# Computed formation energy, band gap, Young's modulus and density for crystals that contain arsenic

The table lists the formation energy, band gap, Young's modulus and density of 14 crystals that contain arsenic, calculated with PBE in the unnamed plane-wave code.

| crystal | structure | formation energy (eV/atom) | band gap (eV) | Young's modulus (GPa) | density (g/cm³) |
|---|---|---|---|---|---|
| Ba2AuPtAs2 | P-6m2 | -0.9723 | 0.00 | 73.7 | 8.3 |
| Al3In3Bi3AsP2 | Cm | -0.1142 | 0.00 | 60.3 | 5.5 |
| In6SbAs3P2 | Cm | -0.1969 | 0.00 | 63.7 | 5.1 |
| GaAs | zinc blende | -0.3524 | 0.16 | 99.6 | 5.1 |
| LaAs | P6_3/mmc | -1.3383 | 0.19 | 33.1 | 4.9 |
| Ga2In3As2P3 | Cm | -0.2799 | 0.17 | 86.1 | 4.8 |
| AlGaAsN | P222_1 | -0.3203 | 0.00 | 121.9 | 4.7 |
| Al3In3Sb2AsP3 | P31m | -0.2163 | 0.00 | 72.3 | 4.3 |
| CsBa2AsBr2 | P-6m2 | -1.6500 | 1.06 | 25.6 | 4.2 |
| MgGeAs2 | Pna2_1 | -0.2670 | 0.64 | 64.2 | 4.0 |
| Ca4LiGaAs4 | Cm | -1.0038 | 0.25 | 65.2 | 3.6 |
| Al6Sb3AsP2 | P31m | -0.3056 | 0.25 | 85.5 | 3.6 |
| Al3As2P | Cmc2_1 | -0.5327 | 1.82 | 103.0 | 3.2 |
| K2TiAs2 | Ibam | -0.6551 | 0.34 | 23.6 | 2.9 |

Across the table, the Young's modulus ranged from 23.6 GPa for K2TiAs2 to 121.9 GPa for AlGaAsN. Sorting by the Young's modulus did not bring the band gap into any clear order here. The calculations gave no information on whether each crystal can actually be made. Some of them exist only on paper.